### Effective hole mass, effective electron mass and minimum direct gap of crystals of three elements: calculated values

The following table presents the effective hole mass, effective electron mass and minimum direct gap of 9 crystals of three elements, as calculated with TASK using GPAW. Prior to these calculations, the structures were relaxed with HSE06.

```
crystal          hole mass (mₑ)  electron mass (mₑ)  minimum direct gap (eV)
NbBiO4 (P2/c)               0.9               1.343                    2.943
GaAuS2 (I-42d)              0.4               0.139                    0.950
NaAsSe2 (R3m)               0.7               0.203                    1.930
ScCuSe2 (R-3m)              0.5               0.927                    2.111
LiAsSe2 (R3m)               0.5               0.222                    1.735
Sr3PbO4 (Pm-3m)             0.2               0.368                    2.470
BaSr3O4 (Pm-3m)             0.9               0.516                    3.967
ScInS2 (R3m)                0.3               0.382                    2.162
SrCaO2 (R-3m)               1.2               0.564                    5.253
```

Among the crystals in the table, SrCaO2 has the largest minimum direct gap, at 5.253 eV, and GaAuS2 has the smallest minimum direct gap, at 0.950 eV. Crystals with a larger minimum direct gap generally have a larger effective electron mass as well, although the relation is not strict.

Sr3PbO4 and ScCuSe2 do not follow the tendency. The minimum direct gap is 2.470 eV for Sr3PbO4 and 2.111 eV for ScCuSe2, so larger for Sr3PbO4, while the effective electron mass of Sr3PbO4 (0.368 mₑ) is smaller than that of ScCuSe2 (0.927 mₑ). On average, the minimum direct gap is 3.897 eV for the 3 crystals that contain strontium and 1.972 eV for the others.